### Table of Debye temperature and elastic constant C11 for crystals that contain aluminium

This table contains 7 crystals that contain aluminium. Their Debye temperature and elastic constant C11 were computed with PET-MAD-S 1.6 in UPET.

| crystal | elastic Debye temperature (K) | C11 (GPa) |
|---|---|---|
| YAl2N3 (P-3m1) | 792.40 | 404.84 |
| Ti3VAl2N2 (P3m1) | 711.00 | 262.95 |
| AlRu2Mo (Heusler) | 415.04 | 324.12 |
| Ta4Al3 (P6/mmm) | 405.70 | 338.49 |
| AlGa2As2P (I-4m2) | 367.54 | 134.51 |
| Li2AlAg (F-43m) | 346.66 | 62.89 |
| Al2Sn (CdI2 type) | 141.03 | 77.32 |

- Among the crystals listed, YAl2N3 has the highest Debye temperature, at 792.40 K, and Al2Sn the lowest, at 141.03 K.
- A general tendency is observed for the Debye temperature and the elastic constant C11 to rise together.
- The tendency is not followed by Ti3VAl2N2 and Ta4Al3. Although the Debye temperature of Ti3VAl2N2 is higher (711.00 K against 405.70 K), its elastic constant C11 is lower than that of Ta4Al3 (262.95 GPa against 338.49 GPa).